Distance to the site's neighbours and maximum atomic spin moment in point defects in crystals that contain molybdenum

This entry collects distance to the site's neighbours and maximum atomic spin moment for 6 point defects in crystals that contain molybdenum. None of the values is measured: I calculated all of them in GPAW with PBE+D3(BJ).

| crystal | crystal structure | defect | mean distance to neighbours (Å) | max. spin moment of an atom (μB) |
|---|---|---|---|---|
| VMoS4 | P-6m2 | I-doped, cell of 24 atoms | 2.738 | 0.345 |
| VMoTe2S2 | P-6m2 | 12.5% Cl | 2.525 | 0.644 |
| V2Mo2Se3S5 | P3m1 | 11.1% As | 2.545 | 0.766 |
| VMoSeS3 | P3m1 | 8.33% P | 2.367 | 0.815 |
| TaMoSe2S2 | P-6m2 | Fe-doped, −3% biaxial strain in the (0001) plane, cell of 24 atoms | 2.327 | 1.538 |
| Mo2SeS3 | R3m | Fe-doped, cell of 24 atoms | 2.337 | 1.812 |

Of the crystals listed, I-doped VMoS4 has the largest distance to the site's neighbours, 2.738 Å, and Fe-doped TaMoSe2S2 the smallest, 2.327 Å. On the whole, the maximum atomic spin moment is smaller where the distance to the site's neighbours is larger. The tendency does not hold for V2Mo2Se3S5 with 11.1% As and VMoTe2S2 with 12.5% Cl: with 2.545 Å the distance to the site's neighbours of V2Mo2Se3S5 with 11.1% As is larger than the 2.525 Å of VMoTe2S2 with 12.5% Cl, while the maximum atomic spin moment of V2Mo2Se3S5 with 11.1% As, 0.766 μB, is larger than that of VMoTe2S2 with 12.5% Cl, 0.644 μB.